Point defects in crystals that contain arsenic and their maximum atomic spin moment and maximum gap near the Fermi level

The maximum atomic spin moment and maximum gap near the Fermi level were calculated for 7 point defects in crystals that contain arsenic. The method is PBEsol. The program is SIESTA.

```json
[
  {"crystal": "K4ZnAs2", "crystal structure": "R-3m", "defect": "Au-doped, cell of 28 atoms", "max. spin moment of an atom (μB)": 0.32, "max. gap near the Fermi level (eV)": 0.6},
  {"crystal": "Li7VAs4", "crystal structure": "C2/c", "defect": "Te-doped, cell of 24 atoms", "max. spin moment of an atom (μB)": 1.13, "max. gap near the Fermi level (eV)": 0.7},
  {"crystal": "Ga3AsP2", "crystal structure": "I-4m2", "defect": "Ga vacancy (next to 4 P), cell of 29 atoms", "max. spin moment of an atom (μB)": 0.14, "max. gap near the Fermi level (eV)": 1.1},
  {"crystal": "CdAs2O6", "crystal structure": "P-31m", "defect": "Ge-doped, cell of 27 atoms", "max. spin moment of an atom (μB)": 0.07, "max. gap near the Fermi level (eV)": 2.0},
  {"crystal": "Li3AsO4", "crystal structure": "Pmn2_1", "defect": "F-doped, cell of 32 atoms", "max. spin moment of an atom (μB)": 0.34, "max. gap near the Fermi level (eV)": 2.0},
  {"crystal": "CsAs4F13", "crystal structure": "I-4", "defect": "F vacancy (site 2 of 4), cell of 35 atoms", "max. spin moment of an atom (μB)": 0.80, "max. gap near the Fermi level (eV)": 2.5},
  {"crystal": "NaAs3H2O9", "crystal structure": "P-1", "defect": "H vacancy (site 2 of 2), cell of 29 atoms", "max. spin moment of an atom (μB)": 0.49, "max. gap near the Fermi level (eV)": 2.6}
]
```

No clear tendency connects the maximum gap near the Fermi level with the maximum atomic spin moment in these crystals. Among the crystals, 3 contain oxygen. On average, their maximum gap near the Fermi level is 2.2 eV. The remaining crystals average 1.2 eV. The largest value of the maximum gap near the Fermi level is 2.6 eV, for the H vacancy in NaAs3H2O9. The smallest is 0.6 eV, for Au-doped K4ZnAs2.